For 17 crystals of space group Imma, the table gives the band gap and maximum zone-centre phonon frequency without LO shift as calculated with PBEsol. The calculations were run in the unnamed plane-wave code.

```json
[
  {"crystal": "KNbWO6", "band gap (eV)": 2.84, "max. phonon at Γ, no LO shift (cm⁻¹)": 943},
  {"crystal": "SrZrO3", "band gap (eV)": 3.59, "max. phonon at Γ, no LO shift (cm⁻¹)": 787},
  {"crystal": "LuYZr2O7", "band gap (eV)": 2.43, "max. phonon at Γ, no LO shift (cm⁻¹)": 772},
  {"crystal": "ScZnAlO4", "band gap (eV)": 3.38, "max. phonon at Γ, no LO shift (cm⁻¹)": 677},
  {"crystal": "MgGaInO4", "band gap (eV)": 2.21, "max. phonon at Γ, no LO shift (cm⁻¹)": 626},
  {"crystal": "InGaZnO4", "band gap (eV)": 1.62, "max. phonon at Γ, no LO shift (cm⁻¹)": 625},
  {"crystal": "Zn2SnO4", "band gap (eV)": 0.92, "max. phonon at Γ, no LO shift (cm⁻¹)": 623},
  {"crystal": "Na2AlNiF7", "band gap (eV)": 1.44, "max. phonon at Γ, no LO shift (cm⁻¹)": 611},
  {"crystal": "Cd2SnO4", "band gap (eV)": 0.26, "max. phonon at Γ, no LO shift (cm⁻¹)": 592},
  {"crystal": "TiTaW", "band gap (eV)": 0.00, "max. phonon at Γ, no LO shift (cm⁻¹)": 402},
  {"crystal": "NbCoRu", "band gap (eV)": 0.00, "max. phonon at Γ, no LO shift (cm⁻¹)": 342},
  {"crystal": "PtSnS4", "band gap (eV)": 0.65, "max. phonon at Γ, no LO shift (cm⁻¹)": 339},
  {"crystal": "ScMnCo", "band gap (eV)": 0.00, "max. phonon at Γ, no LO shift (cm⁻¹)": 329},
  {"crystal": "HfSnS4", "band gap (eV)": 0.31, "max. phonon at Γ, no LO shift (cm⁻¹)": 327},
  {"crystal": "PtSnSe4", "band gap (eV)": 0.23, "max. phonon at Γ, no LO shift (cm⁻¹)": 230},
  {"crystal": "HfSnSe4", "band gap (eV)": 0.00, "max. phonon at Γ, no LO shift (cm⁻¹)": 220},
  {"crystal": "PtSnTe4", "band gap (eV)": 0.00, "max. phonon at Γ, no LO shift (cm⁻¹)": 177}
]
```

Of all the crystals here, KNbWO6 has the highest maximum zone-centre phonon frequency without LO shift (943 cm⁻¹), while PtSnTe4 has the lowest (177 cm⁻¹). On the whole, the band gap tends to be larger where the maximum zone-centre phonon frequency without LO shift is higher. This does not hold for TiTaW and HfSnS4. Although TiTaW has a higher maximum zone-centre phonon frequency without LO shift, 402 cm⁻¹ against 327 cm⁻¹, its band gap of 0.00 eV is smaller than the 0.31 eV of HfSnS4. The same happens with NbCoRu and PtSnSe4. Although NbCoRu has a higher maximum zone-centre phonon frequency without LO shift than PtSnSe4 (342 cm⁻¹ versus 230 cm⁻¹), it has a band gap of 0.00 eV, which is smaller than the 0.23 eV found for PtSnSe4. On average, the maximum zone-centre phonon frequency without LO shift is 706 cm⁻¹ for the 8 crystals that contain oxygen and 331 cm⁻¹ for the remaining ones. In the series PtSnS4 339 cm⁻¹, PtSnSe4 230 cm⁻¹, PtSnTe4 177 cm⁻¹, only one element changes, moving down a group of the periodic table, and the maximum zone-centre phonon frequency without LO shift falls at every step. As a rule, PBEsol underestimates band gaps compared with measurements.